We calculated the maximum zone-centre phonon frequency without LO shift, density and minimum optical phonon frequency of 9 crystals of space group P-3m1. The method was PET-OMAD-S. The calculations ran in UPET. The mean atomic mass was not calculated. It is taken from the formula.

```
crystal    max. phonon at Γ, no LO shift (cm⁻¹)  density (g/cm³)  min. optical phonon at Γ (cm⁻¹)  mean atomic mass (u)
Hf2MoN3                                     585           12.566                           102.91                 82.49
ZrTa                                        174           11.359                           -46.17                136.09
Bi2O3                                       406           10.216                            62.63                 93.19
CaHg2Sb2                                    145            8.097                            30.37                136.96
Zr8Mo4CN3                                   549            7.767                           -73.88                 72.98
Cu2Sn3                                      160            7.760                            60.68                 96.64
Cd3Te2Se                                    132            7.313                            28.93                111.90
KLiCu2Te2                                   305            5.267                            31.77                 71.39
Li2AuCl3                                    384            4.954                           -84.20                 52.87
```

No crystal in the table has a maximum zone-centre phonon frequency without LO shift above that of Hf2MoN3, which is 585 cm⁻¹. No crystal has one below that of Cd3Te2Se, which is 132 cm⁻¹. The maximum zone-centre phonon frequency without LO shift and the mean atomic mass tend to move in opposite directions. There may be exceptions. The tendency does not hold for Hf2MoN3 and Li2AuCl3. The maximum zone-centre phonon frequency without LO shift of Hf2MoN3 is 585 cm⁻¹, that of Li2AuCl3 is 384 cm⁻¹. The mean atomic mass of Hf2MoN3 is 82.49 u, that of Li2AuCl3 is 52.87 u, so it is higher for Hf2MoN3. Check the phonon table for negative frequencies. Each one stands for an imaginary frequency. Their presence means that this form of the structure is not stable.